## Calculated formation energy, mean nearest-neighbour distance, density of states near the Fermi level and density of crystals of space group Pm

The table lists the formation energy, mean nearest-neighbour distance, density of states near the Fermi level and density of 8 crystals of space group Pm. All values were calculated with LDA in SIESTA.

```
crystal,formation energy (eV/atom),mean nearest-neighbour distance (Å),DOS within 0.2 eV of the Fermi level (states/eV per atom),density (g/cm³)
NiPd2PtGe4,-0.4227,2.43,0.31,10.438
PtRu3Si3Ge,-0.5473,2.42,0.49,9.878
Ni3IrSi2Ge2,-0.4698,2.31,0.27,9.172
Ni2Ru2SiGe3,-0.3406,2.36,0.42,8.762
TaPtSeS3,-0.7885,2.41,0.55,8.102
Ti3IrSi4,-0.7236,2.46,0.55,6.704
Ti3VSi3Ge,-0.6965,2.45,0.52,5.172
Ti3VSi4,-0.7704,2.43,0.52,4.627
```

Split the table by whether the crystals contain nickel. The 3 that do have a mean density of states near the Fermi level of 0.33 states/eV per atom. The others have 0.53 states/eV per atom. A higher formation energy usually goes with a lower density of states near the Fermi level in this table. Ni2Ru2SiGe3 goes against this. Its formation energy is higher than that of Ni3IrSi2Ge2 (−0.3406 eV/atom against −0.4698 eV/atom). Yet its density of states near the Fermi level is higher (0.42 states/eV per atom against 0.27 states/eV per atom).

These results say nothing about whether each crystal can be made. Some of the crystals are only known on paper.